The table below lists the calculated shear modulus, volume per atom and bulk modulus of 11 crystals of three elements. All values were obtained with PET-OMAD-S in UPET 0.3.1.

| crystal | structure | shear modulus (GPa) | volume per atom (Å³) | bulk modulus (GPa) |
|---|---|---|---|---|
| KNa3H4 | Pm-3m | 15 | 16.2 | 18.64 |
| La4PSe3 | Pm-3m | 22 | 27.2 | 75.37 |
| Na2HgO2 | I4/mmm | 28 | 15.4 | 44.89 |
| Cs5KS6 | Amm2 | 7 | 36.4 | 15.74 |
| La3PbS4 | Pm-3m | 27 | 24.9 | 94.48 |
| Al2AsP | Ima2 | 39 | 21.6 | 75.90 |
| Hf3Ge3N8 | R-3m | 123 | 11.6 | 215.84 |
| ZrHfPb4 | P-1 | 20 | 24.7 | 73.27 |
| Si5Ge4C | R3m | 48 | 18.8 | 87.58 |
| Sn2SbBr | P-6m2 | 10 | 30.8 | 36.61 |
| Mg3ScB8 | P6/mmm | 137 | 9.6 | 162.31 |

Of all the entries, Cs5KS6 shows the largest volume per atom and Mg3ScB8 the smallest: 36.4 Å³ against 9.6 Å³. As a rule, though not without exceptions, the shear modulus falls as the volume per atom rises. The tendency does not hold everywhere. For La3PbS4, the volume per atom is 24.9 Å³, above the 16.2 Å³ of KNa3H4, but the shear modulus of La3PbS4, 27 GPa, is higher than that of KNa3H4, 15 GPa. Si5Ge4C and Na2HgO2 form another exception: Si5Ge4C has the larger volume per atom (18.8 Å³ against 15.4 Å³), yet its shear modulus of 48 GPa is higher than the 28 GPa of Na2HgO2.